Band gaps in crystals of three elements

Here we collect the band gaps of 11 crystals of three elements. The values come from calculations with PBEsol, run in GPAW 26.7.0 with local orbitals. These calculations start from structures relaxed beforehand with r2SCAN. The column for mean atomic mass does not come from the calculations. It is taken from the formula.

| crystal | mean atomic mass (u) | band gap (eV) |
|---|---|---|
| TiTaCu6 (Pmm2) | 76.26 | 0.000 |
| MgZnTe2 (P-4m2) | 86.22 | 1.486 |
| Mg3ZnTe4 (P-43m) | 81.09 | 1.767 |
| Cd2TeSe (Cm) | 107.85 | 0.000 |
| NaBeSb (P6_3/mmc) | 51.25 | 1.002 |
| GaSnTe2 (P4/mmm) | 110.91 | 0.000 |
| K2PtF4 (P4/mmm) | 49.90 | 1.417 |
| Pb2TeSe (Cm) | 155.24 | 0.661 |
| CsPbBr3 (cubic perovskite) | 115.96 | 1.526 |
| Pd3PtAs8 (R-3) | 92.81 | 0.000 |
| Cu2GeSe3 (Imm2) | 72.77 | 0.000 |

The 3 crystals that contain selenium have a mean band gap of 0.220 eV. The others have a mean of 0.900 eV. In this set, the mean atomic mass does not follow the band gap in any clear way.